Using GPAW, the band gap and effective hole mass of 19 crystals that contain phosphorus were calculated with PBEsol+D3(BJ). The results are tabulated below. All structures had previously been relaxed using r2SCAN. The mean atomic mass is not a calculated result. It follows directly from the chemical formula. Band gaps calculated with PBEsol+D3(BJ) are usually smaller than measured ones.

| crystal | structure | mean atomic mass (u) | band gap (eV) | hole mass (mₑ) |
|---|---|---|---|---|
| B3AsP2 | Imm2 | 28.22 | 1.03 | 0.275 |
| Al4GaP5 | Imm2 | 33.25 | 1.46 | 0.315 |
| Ge2PN3 | P2_1 | 36.38 | 0.76 | 0.531 |
| Al6SbAsP4 | C222 | 40.21 | 1.07 | 0.311 |
| AlGa2P3 | Cm | 43.23 | 1.41 | 0.304 |
| Al2Ga6AsP7 | P3m1 | 47.75 | 1.21 | 0.314 |
| AlInP2 | Cm | 50.94 | 1.51 | 0.311 |
| Al6SbAs4P | C222 | 51.19 | 1.08 | 0.248 |
| Al3In3AsP5 | Cm | 54.60 | 1.42 | 0.278 |
| Al4Sb2AsP | Pm | 57.17 | 0.39 | 0.208 |
| AlGa2As2P | Cm | 57.87 | 1.29 | 0.198 |
| AlGa2In3P6 | Cm | 58.06 | 0.93 | 0.191 |
| Ga3InAsP3 | Cm | 61.48 | 0.91 | 0.155 |
| Ga6SbAsP4 | C222 | 61.58 | 0.76 | 0.146 |
| AlInAsP | Cm | 61.92 | 1.03 | 0.220 |
| Ga6In2SbAsP6 | P1 | 64.41 | 0.62 | 0.130 |
| Al2In6AsP7 | P3m1 | 64.66 | 0.88 | 0.201 |
| Al3In3As5P | Cm | 69.25 | 0.65 | 0.152 |
| Ag6SbPTe6 | R3m | 111.83 | 0.30 | 0.290 |

The largest effective hole mass in the table is found for Ge2PN3 (0.531 mₑ), the smallest for Ga6In2SbAsP6 (0.130 mₑ). In general, the mean atomic mass is lower where the effective hole mass is larger. Not all crystals follow this pattern. For Ag6SbPTe6, the effective hole mass is 0.290 mₑ and thus larger than the 0.198 mₑ of AlGa2As2P, while the mean atomic mass of Ag6SbPTe6 (111.83 u) is higher than that of AlGa2As2P (57.87 u). A second departure is seen between Al2Ga6AsP7 and B3AsP2. The effective hole mass is larger for Al2Ga6AsP7 (0.314 mₑ) than for B3AsP2 (0.275 mₑ), whereas the mean atomic mass is higher for Al2Ga6AsP7 (47.75 u) than for B3AsP2 (28.22 u). Averaged over the 13 crystals that contain arsenic, the effective hole mass is 0.218 mₑ. The remaining crystals average 0.324 mₑ.